Calculated elastic constant C13, longitudinal speed of sound and volume per atom for crystals of space group P4_2/mmc

Each row of the table is one of 11 crystals of space group P4_2/mmc, and the columns give the elastic constant C13, longitudinal speed of sound and volume per atom. All values come from calculations with MACE-MPA-0, run in MACE 0.3.16.

```
crystal     C13 (GPa)  longitudinal speed of sound (km/s)  volume per atom (Å³)
ReW3            246.4                                4.88                  16.0
TaW3            164.9                                4.52                  16.8
MnPtGe          119.2                                3.95                  18.1
PtS             116.4                                3.98                  19.1
CuO             110.2                                5.33                  11.2
NbNiSi          109.9                                5.48                  15.3
MnPtAs          103.9                                3.98                  18.4
MnPtSn           96.1                                3.96                  20.6
PdS              94.4                                4.66                  19.3
BaSrZrPbO6       69.3                                5.76                  15.6
MnPtBi           65.4                                3.22                  22.1
```

Of all crystals in the table, BaSrZrPbO6 has the highest longitudinal speed of sound (5.76 km/s) and MnPtBi the lowest (3.22 km/s). Crystals with a larger volume per atom mostly have a lower longitudinal speed of sound, though not in every case.

Not every pair follows the trend. PdS, whose volume per atom is larger than that of MnPtGe (19.3 Å³ versus 18.1 Å³), has a longitudinal speed of sound of 4.66 km/s, which is higher than the 3.95 km/s found for MnPtGe. The 5 crystals that contain platinum have a mean longitudinal speed of sound of 3.82 km/s, and the others one of 5.11 km/s.